In Elk, we ran revPBE calculations on 6 crystals that contain nitrogen. The table holds the resulting densities of states near the Fermi level. The crystal structures were relaxed beforehand with LDA, a different method from the one used for these calculations. The mean atomic mass in the table is not a result of the calculations. It follows directly from the chemical formula.

\begin{tabular}{lrrr}
\hline
crystal & structure & mean atomic mass (u) & DOS within 0.2 eV of the Fermi level (states/eV per atom) \\
\hline
Al2Ga2PN3 & Pmm2 & 33 & 0.042 \\
Al2B2PN3 & Pmm2 & 19 & 0.169 \\
WN & NiAs type & 99 & 0.382 \\
WN & WC type & 99 & 0.480 \\
WN & rock salt & 99 & 0.612 \\
WN & wurtzite & 99 & 0.652 \\
\hline
\end{tabular}

- If you compare the density of states near the Fermi level and the mean atomic mass column, you will see that a higher density of states near the Fermi level mostly goes with a higher mean atomic mass.
- Not every pair fits. Take Al2B2PN3 (density of states near the Fermi level 0.169 states/eV per atom, mean atomic mass 19 u) and Al2Ga2PN3 (density of states near the Fermi level 0.042 states/eV per atom, mean atomic mass 33 u): Al2B2PN3 has the higher density of states near the Fermi level, yet its mean atomic mass is lower.
- Of all crystals in the table, WN (wurtzite) has the highest density of states near the Fermi level (0.652 states/eV per atom), and Al2Ga2PN3 has the lowest density of states near the Fermi level (0.042 states/eV per atom).